# Point defects in crystals that contain gallium: calculated outward shift of the neighbours and maximum shift of a host atom

For each of the 10 point defects in crystals that contain gallium below, the outward shift of the neighbours and maximum shift of a host atom were calculated with PET-OMAD-S+D3(BJ), using UPET.

| crystal | crystal structure | defect | mean outward shift of neighbours (Å) | max. shift of a host atom (Å) |
|---|---|---|---|---|
| YSc4GaN6 | P2/m | N vacancy (site 4 of 4), cell of 23 atoms | 0.059 | 0.1 |
| AlGa2InO6 | R3 | Ga-on-Al antisite, cell of 40 atoms | 0.051 | 0.1 |
| Ga3AlAs4 | P3m1 | Ga-on-Al antisite, cell of 32 atoms | -0.002 | 0.0 |
| Al3Ga2Sb5 | R3m | Ga-on-Al antisite (site 1 of 3), cell of 30 atoms | -0.013 | 0.0 |
| GaIn3Sb4 | Amm2 | Sb vacancy (next to 2 Ga and 2 In), cell of 31 atoms | -0.113 | 0.7 |
| AlGa2AsP2 | P3m1 | As vacancy, cell of 23 atoms | -0.249 | 0.3 |
| Ga5As4P | Imm2 | Ga vacancy (next to 2 As and 2 P), cell of 29 atoms | -0.319 | 0.5 |
| GaIn5Se5S | P3m1 | Se vacancy (site 3 of 5), cell of 35 atoms | -0.390 | 0.4 |
| GaSb | wurtzite | Ga vacancy, cell of 35 atoms | -0.436 | 0.4 |
| Ga4Te3S | P3m1 | Ga vacancy (site 1 of 4), −2% biaxial strain in the (0001) plane, cell of 31 atoms | -0.521 | 0.9 |

Of the crystals listed, the N vacancy in YSc4GaN6 has the largest outward shift of the neighbours (0.059 Å) and the Ga vacancy in Ga4Te3S the smallest (-0.521 Å). The maximum shift of a host atom and the outward shift of the neighbours tend to move in opposite directions across the table.

The Sb vacancy in GaIn3Sb4 does not follow this pattern: its outward shift of the neighbours is larger than that of the Se vacancy in GaIn5Se5S (-0.113 Å against -0.390 Å), yet its maximum shift of a host atom is larger (0.7 Å against 0.4 Å). The 4 crystals that contain aluminium have a mean outward shift of the neighbours of -0.053 Å. For the remainder the mean is -0.287 Å.